The following table gives calculated surface energy and mean nearest-neighbour distance for 14 films that contain lutetium. The calculations used MACE-MPA-0 and were carried out with MACE 0.3.16.

```
crystal	crystal structure	film	surface energy (J/m²)	mean nearest-neighbour distance (Å)
LuAlNiRe(110)	F-43m	4.4 Å	1.04	2.55
LuBi(001)	rock salt	6.2 Å	0.42	3.11
LuNiSb(110)	half-Heusler	8.7 Å	1.13	2.62
LuRuB4(010)	Pbam	17.1 Å	2.65	1.95
LuB2(11-20)	P6/mmm	8.0 Å	2.54	2.03
ThLuAl6(11-20)	P-6m2	6.3 Å	1.11	2.84
LuN(001)	rock salt	7.0 Å	1.14	2.30
LuAlO3(11-20)	R3c	7.9 Å	1.22	1.92
LuNbO4(001)	P2_1	16.0 Å	1.94	2.03
LuAgSe2(001)	P2_12_12_1	6.7 Å	0.39	2.58
LuInO3(100)	C2/m	5.8 Å	0.84	2.16
LuSc2N3(10-10)	P-3m1	11.2 Å	2.60	2.14
La2LuYO6(010)	Cm	5.7 Å	1.04	2.21
NaLuSeS(100)	I4_1md	11.2 Å	0.35	2.71
```

In general, a higher surface energy is accompanied by a smaller mean nearest-neighbour distance, with some exceptions. One case that departs from this is LuNiSb(110), whose surface energy of 1.13 J/m² exceeds the 0.84 J/m² of LuInO3(100), while its mean nearest-neighbour distance of 2.62 Å is larger than the 2.16 Å of LuInO3(100). Within the table, the surface energy is highest for LuRuB4(010), at 2.65 J/m², and lowest for NaLuSeS(100), at 0.35 J/m².